## Films that contain thallium: mean nearest-neighbour distance and density of states near the Fermi level

This table lists the mean nearest-neighbour distance and density of states near the Fermi level of 7 films that contain thallium, which I calculated with PBE in GPAW.

| crystal | crystal structure | film | mean nearest-neighbour distance (Å) | DOS within 0.2 eV of the Fermi level (states/eV per atom) |
|---|---|---|---|---|
| NaTl(110) | CsCl type | 13.6 Å | 3.2990 | 0.584 |
| InTl(11-20) | R-3m | 5.2 Å | 3.4003 | 0.599 |
| TlCu2Te2(101) | I4/mmm | 7.8 Å | 2.6805 | 0.417 |
| Tl2BiAs(110) | – | 9 Å, Bi at the surface | 2.7645 | 0.169 |
| Zr9AlTl2(111) | – | 8 Å, Tl at the surface | 3.0063 | 1.692 |
| TlSe(10-10) | P6_3/mmc | 13.5 Å | 2.9020 | 0.402 |
| MgTl2(0001) | – | 7 Å, Tl at the surface | 2.9604 | 0.454 |

As a rule, the mean nearest-neighbour distance is larger where the density of states near the Fermi level is higher, though not in every case. TlCu2Te2(101) has a higher density of states near the Fermi level than Tl2BiAs(110) (0.417 states/eV per atom against 0.169 states/eV per atom), yet its mean nearest-neighbour distance is smaller (2.6805 Å against 2.7645 Å). I find the highest density of states near the Fermi level for Zr9AlTl2(111) (1.692 states/eV per atom) and the lowest density of states near the Fermi level for Tl2BiAs(110) (0.169 states/eV per atom).